**Crystals of space group P312 that contain molybdenum: transverse speed of sound and elastic constant C12**

Below are transverse speed of sound and elastic constant C12 for 6 crystals of space group P312 that contain molybdenum. The values come from PBEsol calculations run in the unnamed plane-wave code.

| crystal | transverse speed of sound (km/s) | C12 (GPa) |
|---|---|---|
| TiMoN2 | 5.49 | 208.74 |
| HfMoN2 | 4.03 | 218.63 |
| ZrHfMo4N6 | 4.68 | 201.54 |
| ZrMoN2 | 4.52 | 234.55 |
| Al10WMo | 4.50 | 67.31 |
| VMoN2 | 5.38 | 239.26 |

Of all entries, TiMoN2 shows the highest transverse speed of sound (5.49 km/s) and HfMoN2 the lowest (4.03 km/s). Across these crystals, transverse speed of sound does not follow elastic constant C12 in any clear way. Only one element changes in the series TiMoN2 5.49 km/s, ZrMoN2 4.52 km/s, HfMoN2 4.03 km/s. The transverse speed of sound falls at every step down the group.